# Ionisation energy, surface energy, minimum direct gap and electron affinity for a set of films that contain calcium

The table lists ionisation energy, surface energy, minimum direct gap and electron affinity for 13 films that contain calcium. All values were calculated with r2SCAN in VASP.

| crystal | crystal structure | film | ionisation energy (eV) | surface energy (J/m²) | minimum direct gap (eV) | electron affinity (eV) |
|---|---|---|---|---|---|---|
| CaSb2O6(11-20) | P-31m | 10.6 Å | 7.5 | 1.5 | 2.440 | 5.1 |
| CaMoO4(001) | I4_1/a | 11.3 Å | 7.7 | 0.6 | 3.710 | 4.0 |
| SrCaTi2O6(100) | I-42m | 10.8 Å | 6.5 | 1.1 | 2.980 | 3.5 |
| CaTiO3(001) | Pnma | 5.3 Å | 6.2 | 1.1 | 3.515 | 2.8 |
| Ca2Ge(010) | Pnma | 9.6 Å | 2.9 | 0.8 | 0.317 | 2.6 |
| SrCaSb(100) | I4/mmm | 9.7 Å | 2.6 | 0.7 | 0.200 | 2.5 |
| CaI2(001) | Pnnm | 4.5 Å | 7.1 | 0.2 | 4.707 | 2.4 |
| CaZnO2(11-20) | R-3m | 8.0 Å | 4.1 | 1.4 | 1.862 | 2.3 |
| CaCl2(001) | Pnnm | 4.1 Å | 8.3 | 0.3 | 6.299 | 2.0 |
| CaF2(010) | Pmc2_1 | 8.3 Å | 8.3 | 0.8 | 6.386 | 1.9 |
| Ca4P2O(100) | I4/mmm | 4.5 Å | 3.2 | 0.8 | 1.375 | 1.8 |
| CaH2(010) | Pnma | 3.6 Å | 5.7 | 0.6 | 4.213 | 1.6 |
| SrCaOsH6(110) | F-43m | 5.2 Å | 3.9 | 0.7 | 2.466 | 1.5 |

As a rule, the entries with a higher ionisation energy are also those with a larger minimum direct gap. Compare CaSb2O6(11-20) with CaH2(010). CaSb2O6(11-20) has the higher ionisation energy, 7.5 eV against 5.7 eV, and still its minimum direct gap of 2.440 eV is smaller than the 4.213 eV of CaH2(010). The minimum direct gap is largest for CaF2(010) and smallest for SrCaSb(100), at 6.386 eV and 0.200 eV respectively.